Results for crystals that contain manganese: volume per atom and formation energy

The table below lists the volume per atom and formation energy I have calculated so far for 13 crystals that contain manganese, using LDA in VASP 6.6.1. Unlike the other columns, the mean atomic mass needs no calculation beyond the formula.

```
crystal,structure,volume per atom (Å³),mean atomic mass (u),formation energy (eV/atom)
SrMn2BiSb,P3m1,25.2,106,0.0226
Zr12MnCoTe4,P-62m,20.1,95,-0.6173
MnNi2Sb,P4_2/mmc,13.4,74,0.1441
MnFe2Ni8Pd,Pmmm,10.7,62,-0.0279
Mn3FeNi12,P4/mmm,10.3,58,-0.0347
MnNi,R-3m,10.0,57,0.0492
MnFe3,P4/mmm,10.4,56,0.0469
Mn2Fe3,C2/m,9.8,55,-0.0762
MnBiO4,Cmcm,11.2,55,-1.6437
VMn2AuO4,Pmmm,10.8,53,-1.2164
MnCd2NiO4,P3m1,13.3,50,-1.0139
MnSnO4,Cmmm,10.4,40,-1.9382
CaMnO3,cubic perovskite,10.0,29,-2.5846
```

On the whole, a higher formation energy is mostly found in the crystals whose mean atomic mass is higher. The trend fails for Zr12MnCoTe4 and MnFe3. Zr12MnCoTe4 leads in mean atomic mass, 95 u to 56 u, and yet its formation energy of -0.6173 eV/atom is lower than the 0.0469 eV/atom of MnFe3. Among these results, CaMnO3 has the lowest formation energy (-2.5846 eV/atom) and MnNi2Sb the highest formation energy (0.1441 eV/atom). The mean atomic mass of MnFe3, 56 u, is close to that of MnBiO4, 55 u. The formation energy is not, since I get 0.0469 eV/atom and -1.6437 eV/atom.